## Results for crystals of space group R3 that contain oxygen: formation energy and effective electron mass

The following table gives calculated values of the formation energy and effective electron mass for 8 crystals of space group R3 that contain oxygen. All calculations were carried out with r2SCAN+rVV10 in the unnamed code.

```
crystal	formation energy (eV/atom)	electron mass (mₑ)
YSc2AlO6	-3.6837	1.695
Sc2GaInO6	-2.9299	0.481
NaLiTaNbO6	-2.8604	1.244
LaGaIn2O6	-2.3897	0.274
MgZnGe2O6	-2.1192	0.302
TiZn2PbO6	-1.9672	0.443
Zn2GeSnO6	-1.7958	0.237
ZnCdSn2O6	-1.6968	0.207
```

Crystals with a larger effective electron mass tended to have a lower formation energy. One exception was TiZn2PbO6: its effective electron mass was larger than that of LaGaIn2O6 (0.443 mₑ against 0.274 mₑ), yet its formation energy, -1.9672 eV/atom, was higher than the -2.3897 eV/atom of LaGaIn2O6.

Averaged over the 4 crystals that contain zinc, the effective electron mass came to 0.297 mₑ, against 0.923 mₑ for the remaining crystals. Among the crystals of the table, YSc2AlO6 had the largest effective electron mass, at 1.695 mₑ, and ZnCdSn2O6 the smallest, at 0.207 mₑ. Such calculations left open whether all these crystals could be made. Some of them had never existed except on paper.